Computed values for crystals that contain germanium: density of states near the Fermi level, density and mean nearest-neighbour distance

With r2SCAN in VASP, the density of states near the Fermi level, density and mean nearest-neighbour distance were calculated for 14 crystals that contain germanium. The results are listed in the table.

```
crystal             DOS within 0.2 eV of the Fermi level (states/eV per atom)  density (g/cm³)  mean nearest-neighbour distance (Å)
ZrV3Si2Ge2 (Pm)                                                          0.76            6.190                                 2.49
Hf3Ge2 (P4/mbm)                                                          0.59           12.119                                 2.70
TaGe2Sb (R3m)                                                            0.53            8.958                                 2.65
HfTa3Si2Ge2 (Pm)                                                         0.50           11.795                                 2.57
ThPt2Ge2 (I4/mmm)                                                        0.44           13.263                                 2.66
MnPtGe (P4_2/mmc)                                                        0.35           10.023                                 2.60
Pd5IrSi2Ge (Amm2)                                                        0.35           10.725                                 2.43
CoNiGe2 (Pmc2_1)                                                         0.29            8.350                                 2.32
TaW2Si4Ge2 (Cm)                                                          0.27           10.403                                 2.64
ZnGa2GeO6 (P4/mmm)                                                       0.26            5.797                                 1.97
Au3Ge (Fm-3m)                                                            0.18           15.419                                 2.85
Ge3C (R3m)                                                               0.11            5.507                                 2.13
GeSnS4 (Cmmm)                                                            0.10            4.081                                 2.43
Ge5Sn (P3m1)                                                             0.03            5.365                                 2.49
```

The density ranges from 4.081 g/cm³ for GeSnS4 to 15.419 g/cm³ for Au3Ge. Crystals with a larger mean nearest-neighbour distance mostly have a higher density as well. This is a tendency, not a strict rule. Against this tendency, the density of Ge5Sn (5.365 g/cm³) is lower than that of CoNiGe2 (8.350 g/cm³), although Ge5Sn has a larger mean nearest-neighbour distance (2.49 Å against 2.32 Å).